This page collects calculated band gap and mean nearest-neighbour distance for 17 crystals of space group P-1. The calculations used PBEsol as implemented in VASP. Band gaps calculated with PBEsol are usually smaller than measured ones.

| crystal | band gap (eV) | mean nearest-neighbour distance (Å) |
|---|---|---|
| Ta2NbWSe8 | 0.00 | 2.527 |
| TiSnSe4O12 | 2.65 | 1.751 |
| La3CI5 | 0.15 | 2.771 |
| PdPt3Se4S4 | 0.60 | 2.287 |
| KLi3GeO4 | 3.59 | 1.925 |
| ScTaO4 | 3.38 | 1.983 |
| In2AuSb2 | 0.00 | 2.856 |
| Sc6Al3Ga2InN12 | 1.18 | 2.131 |
| Hf2N2O | 1.88 | 2.051 |
| LiBeBO3 | 6.12 | 1.493 |
| Ag2PbP2O7 | 2.07 | 1.728 |
| K2SnSe3 | 1.61 | 2.791 |
| LaBN2 | 2.08 | 1.706 |
| HfTa2WO8 | 0.00 | 2.018 |
| Hf2SiSnO8 | 2.95 | 1.907 |
| ZrTa8Nb | 0.00 | 2.826 |
| ScV2GaO8 | 1.95 | 1.809 |

Similar mean nearest-neighbour distances do not imply similar band gaps: ScTaO4 and HfTa2WO8 have mean nearest-neighbour distances of 1.983 Å and 2.018 Å but band gaps of 3.38 eV and 0.00 eV. There is a general tendency for the band gap to be smaller in crystals where the mean nearest-neighbour distance is larger. An exception appears with K2SnSe3, whose mean nearest-neighbour distance of 2.791 Å exceeds that of HfTa2WO8 (2.018 Å). Its band gap, 1.61 eV, is nevertheless larger than that of HfTa2WO8, 0.00 eV.